Lattice parameter c and density for a set of crystals of space group P4/mmm that contain selenium

All values in the table are calculated. They cover the lattice parameter c and density of 11 crystals of space group P4/mmm that contain selenium and come from AM05 runs in VASP.

```
crystal	c (Å)	density (g/cm³)
InPbSe2	6.0058	7.400
SnPbTeSe	6.2271	7.301
Cd2SeS	5.5493	6.566
NaBiSe2	5.7471	6.333
Ge2TeSe	5.7581	6.133
Sn2SeS	5.8667	5.737
SrNbSeO2	5.1785	5.638
Ge2SeS	5.4626	5.226
NaLiSc2Se4	5.3411	4.411
SrMgSe2	5.9210	4.315
RbSr3AsSe2	6.1007	3.793
```

At the top end, SnPbTeSe reaches a lattice parameter c of 6.2271 Å, and at the bottom end SrNbSeO2 has 5.1785 Å. The values give no clear sign that density and lattice parameter c are connected in this set.